Calculated minimum optical phonon frequency, maximum zone-centre phonon frequency without LO shift and mean nearest-neighbour distance of crystals of space group P3m1

The minimum optical phonon frequency, maximum zone-centre phonon frequency without LO shift and mean nearest-neighbour distance given here for 12 crystals of space group P3m1 were obtained by calculation, with PBE as the method and VASP as the code.

| crystal | min. optical phonon at Γ (cm⁻¹) | max. phonon at Γ, no LO shift (cm⁻¹) | mean nearest-neighbour distance (Å) |
|---|---|---|---|
| AlWCN | 144 | 745.24 | 1.968 |
| MnZnSO | 77 | 427.98 | 2.114 |
| BaSrSnPbO6 | -128 | 573.88 | 2.213 |
| ScInPN | 92 | 456.86 | 2.282 |
| Al5GaP6 | 61 | 468.67 | 2.383 |
| Ga3In3AsP5 | 32 | 355.28 | 2.461 |
| AlCoAg | 76 | 303.07 | 2.548 |
| Hg4TeSeS2 | 18 | 245.84 | 2.659 |
| AlGa3Sb4 | 35 | 308.46 | 2.691 |
| MgZnHgTe3 | 22 | 253.20 | 2.765 |
| K2Mg2SbP | 22 | 304.56 | 2.926 |
| Pb6TeSe5 | 19 | 141.78 | 3.056 |

Comparing the columns shows that a smaller mean nearest-neighbour distance mostly accompanies a higher maximum zone-centre phonon frequency without LO shift, even if the pattern has exceptions. A counterexample appears with K2Mg2SbP and Hg4TeSeS2: with 304.56 cm⁻¹ against 245.84 cm⁻¹, K2Mg2SbP has the higher maximum zone-centre phonon frequency without LO shift, and still its mean nearest-neighbour distance is larger, at 2.926 Å compared with 2.659 Å. Another case that does not follow the tendency involves Al5GaP6 and MnZnSO. The maximum zone-centre phonon frequency without LO shift of Al5GaP6 is higher (468.67 cm⁻¹ against 427.98 cm⁻¹), but its mean nearest-neighbour distance of 2.383 Å is larger than that of MnZnSO, which is 2.114 Å. The highest maximum zone-centre phonon frequency without LO shift in this set belongs to AlWCN (745.24 cm⁻¹), and the lowest maximum zone-centre phonon frequency without LO shift belongs to Pb6TeSe5 (141.78 cm⁻¹). The workflow reports imaginary phonon frequencies as negative numbers, so any negative entry in the table indicates that the structure is unstable in this form.